**Crystals that contain mercury: formation energy, density and volume per atom**

Below are 9 crystals that contain mercury. The formation energy, density and volume per atom shown for them are PBEsol results from SIESTA. The mean atomic mass needs no calculation of this kind. You can read it off the formula.

```
crystal,mean atomic mass (u),formation energy (eV/atom),density (g/cm³),volume per atom (Å³)
CdHg4Te5 (I-4m2),155,-0.14,7.30,35.33
ZnHg2PbTe4 (Pmm2),148,-0.14,6.78,36.26
HgZnTe2 (Pm),130,-0.04,7.29,29.67
CdHg3TeS3 (P3m1),117,-0.33,7.04,27.64
ZnHgSe2 (Cm),106,-0.41,6.78,25.97
Ca3Cd2Hg (P-3m1),91,-0.46,5.96,25.35
In2HgS4 (spinel),80,-0.60,5.66,23.39
Ga2HgS4 (Aem2),67,-0.74,5.08,21.87
Cd2HgH6 (Immm),48,0.38,7.12,11.18
```

Now compare the density with the formation energy. Crystals whose density is higher mostly have a higher formation energy too. This is a tendency, not a strict rule. Compare CdHg4Te5 with Cd2HgH6. The density is 7.30 g/cm³ for CdHg4Te5 and 7.12 g/cm³ for Cd2HgH6. The formation energy is −0.14 eV/atom for CdHg4Te5 and 0.38 eV/atom for Cd2HgH6. So here the trend breaks, since the formation energy of CdHg4Te5 is lower. The density of CdHg3TeS3 is 7.04 g/cm³. That of Cd2HgH6 is 7.12 g/cm³, nearly the same. But their formation energy values, −0.33 eV/atom and 0.38 eV/atom, are clearly apart.